The table lists the calculated volume per atom and formation energy of 8 crystals that contain iron, obtained with PBEsol in VASP. The mean atomic mass is not a calculated result but follows from the chemical formula.

| crystal | mean atomic mass (u) | volume per atom (Å³) | formation energy (eV/atom) |
|---|---|---|---|
| Fe3Co3O8 (R-3m) | 33.7 | 9.6 | -1.149 |
| FeNiSi4 (R-3m) | 37.8 | 12.7 | -0.481 |
| Fe7Ni (Pmmm) | 56.2 | 11.0 | 0.032 |
| Mn3Fe3SbP2 (P-6) | 57.3 | 12.3 | -0.393 |
| HfFeNO (R3m) | 66.1 | 10.8 | -1.543 |
| FeRu (CsCl type) | 78.5 | 12.4 | 0.209 |
| FeCoPtMo (P4/mmm) | 101.5 | 12.9 | -0.117 |
| FeOsSb3As (Pm) | 114.4 | 19.2 | -0.094 |

- Crystals with a larger volume per atom generally have a higher mean atomic mass.
- FeNiSi4 departs from this: its volume per atom is larger than that of HfFeNO (12.7 Å³ against 10.8 Å³), yet its mean atomic mass is lower (37.8 u against 66.1 u).
- Among these crystals the volume per atom is largest for FeOsSb3As (19.2 Å³) and smallest for Fe3Co3O8 (9.6 Å³).